**Values of band gap, volume per atom and density in crystals that contain tellurium**

Calculations with r2SCAN+D3(BJ) in the unnamed code supplied the band gap, volume per atom and density of the 10 crystals that contain tellurium shown in the table.

<table>
<tr><th>crystal</th><th>structure</th><th>band gap (eV)</th><th>volume per atom (Å³)</th><th>density (g/cm³)</th></tr>
<tr><td>BeTe</td><td>zinc blende</td><td>2.33</td><td>22.20</td><td>5.11</td></tr>
<tr><td>Zn2BeTeSe2</td><td>P3m1</td><td>1.95</td><td>22.29</td><td>5.28</td></tr>
<tr><td>Mo2Te3Se</td><td>P3m1</td><td>0.66</td><td>24.10</td><td>7.51</td></tr>
<tr><td>ZrHf2Te2S4</td><td>C2/m</td><td>0.61</td><td>26.23</td><td>5.85</td></tr>
<tr><td>NbTe2</td><td>R3m</td><td>0.00</td><td>26.88</td><td>7.17</td></tr>
<tr><td>As3PTe6</td><td>Cm</td><td>0.23</td><td>27.90</td><td>6.08</td></tr>
<tr><td>AlGa2Tl3TeSe5</td><td>Cm</td><td>0.67</td><td>28.64</td><td>6.29</td></tr>
<tr><td>AlAgTe2</td><td>I-42d</td><td>1.77</td><td>30.17</td><td>5.37</td></tr>
<tr><td>Bi3SbTe2Se4</td><td>Cm</td><td>0.52</td><td>30.44</td><td>7.20</td></tr>
<tr><td>Al2Te5</td><td>C2/m</td><td>1.19</td><td>32.48</td><td>5.05</td></tr>
</table>

In most pairs of crystals, the one whose density is higher has the smaller band gap. Mo2Te3Se has a higher density than As3PTe6 (7.51 g/cm³ against 6.08 g/cm³), yet its band gap is larger, at 0.66 eV against 0.23 eV. Another counterexample is Zn2BeTeSe2, whose density is higher than that of Al2Te5 (5.28 g/cm³ against 5.05 g/cm³), while its band gap, at 1.95 eV, is larger than the 1.19 eV of Al2Te5. A mean density of 6.57 g/cm³ applies to the 4 crystals that contain selenium, while the rest average 5.77 g/cm³. Among the crystals listed, Mo2Te3Se has the highest density, at 7.51 g/cm³, and Al2Te5 the lowest density, at 5.05 g/cm³.